## Computed mean nearest-neighbour distance and formation energy, crystals that contain ruthenium

For 13 crystals that contain ruthenium I calculated the mean nearest-neighbour distance and formation energy with SevenNet-0, using SevenNet. The results are in the table.

| crystal | mean nearest-neighbour distance (Å) | formation energy (eV/atom) |
|---|---|---|
| RuWMo2 (Heusler) | 2.7232 | -0.0234 |
| Ru3Re (P6_3/mmc) | 2.6849 | -0.0994 |
| Ta3AlRu8 (R3m) | 2.6721 | -0.1036 |
| TiAlRu2 (P4/mmm) | 2.6310 | -0.8196 |
| PtRu3 (Imm2) | 2.6230 | 0.0076 |
| RuMoSi4 (P4/mmm) | 2.4916 | -0.4324 |
| Ru3As (Pm-3n) | 2.4889 | 0.2043 |
| Pd4PtRuSi3 (Pm) | 2.4440 | -0.6116 |
| Co3RuSi8 (R-3m) | 2.3227 | -0.4496 |
| Ba2TiRuO6 (Fm-3m) | 2.1803 | -2.4632 |
| Ru2Pb3O7 (I4/mmm) | 2.1615 | -0.9688 |
| Sr3Ru2O7 (I4/mmm) | 2.1426 | -1.9737 |
| Ti2IrRuO8 (Cmm2) | 1.9551 | -1.9371 |

- The mean nearest-neighbour distance ranges from 1.9551 Å for Ti2IrRuO8 to 2.7232 Å for RuWMo2.
- As a rule in this table, a higher formation energy goes together with a larger mean nearest-neighbour distance.
- An exception is Ru3As: its formation energy is higher than that of Ta3AlRu8 (0.2043 eV/atom against -0.1036 eV/atom), yet its mean nearest-neighbour distance is smaller (2.4889 Å against 2.6721 Å).